These 12 crystals that contain aluminium are listed with their band gap and density, which we calculated with r2SCAN in VASP 6.6.1.

```
crystal       structure  band gap (eV)  density (g/cm³)
Ti5Al6Rh         P4/mmm          0.000              4.5
HfTaAlC           P-6m2          0.000             10.9
Al2GaBSb4            Cm          0.273              4.9
Al3SbAs2           P2/m          0.000              4.9
AlW2Mo3              Pm          0.000             12.1
AlTlO2            Fd-3m          2.635              6.8
Al2GaInSb3As         Pm          0.421              4.9
Al5Ga3Au4         P-43m          0.000              8.6
AlGaBi4Sb6           Pm          0.000              7.1
AlGaInSb3          I4mm          0.000              5.9
ScAl2SiNO          R-3m          0.000              3.2
AlIn5N6              R3          0.626              6.5
```

The density spans from ScAl2SiNO, at 3.2 g/cm³, to AlW2Mo3, at 12.1 g/cm³. Sorting by density does not put the band gap in any recognisable order.